The net spin moment per atom and density of states near the Fermi level shown here for 10 films with (100) faces come from PBEsol calculations run in the unnamed plane-wave code.

| crystal | crystal structure | film | net moment per atom (μB) | DOS within 0.2 eV of the Fermi level (states/eV per atom) |
|---|---|---|---|---|
| FeCo2Ni2(100) | C2/m | 7.1 Å | 1.52 | 1.2 |
| Co4Pd3(100) | C2/m | 15.6 Å | 1.17 | 1.0 |
| ThMn2Ge2(100) | I4/mmm | 6.0 Å | 0.86 | 1.0 |
| CoCu2(100) | C2/m | 6.1 Å | 0.51 | 1.1 |
| Ta5V3Pd(100) | – | 10 Å, V at the surface | 0.45 | 1.3 |
| V2SeO3(100) | – | 9 Å, Se at the surface | 0.33 | 0.4 |
| Li10V3Cr2Al5O20(100) | – | 10 Å, Cr at the surface | 0.30 | 0.3 |
| VNi4Si2Ge(100) | – | 9 Å, V at the surface | 0.25 | 0.7 |
| Zn2AgRu(100) | – | 7 Å, Ag at the surface | 0.15 | 0.7 |
| Co5Si3Ge2(100) | C2/m | 17.9 Å | 0.10 | 0.6 |

The net spin moment per atom and the density of states near the Fermi level mostly move together, so a larger net spin moment per atom usually means a higher density of states near the Fermi level. Not every pair fits. The net spin moment per atom of Co4Pd3(100) is larger than that of Ta5V3Pd(100) (1.17 μB against 0.45 μB), and still the density of states near the Fermi level of Co4Pd3(100) is lower (1.0 states/eV per atom against 1.3 states/eV per atom).

A further case is V2SeO3(100) compared with Zn2AgRu(100). With 0.33 μB against 0.15 μB, the net spin moment per atom of V2SeO3(100) is larger, yet its density of states near the Fermi level is lower: 0.4 states/eV per atom for V2SeO3(100) and 0.7 states/eV per atom for Zn2AgRu(100). At 1.52 μB, the net spin moment per atom of FeCo2Ni2(100) is the largest net spin moment per atom here. The smallest net spin moment per atom is that of Co5Si3Ge2(100), at 0.10 μB.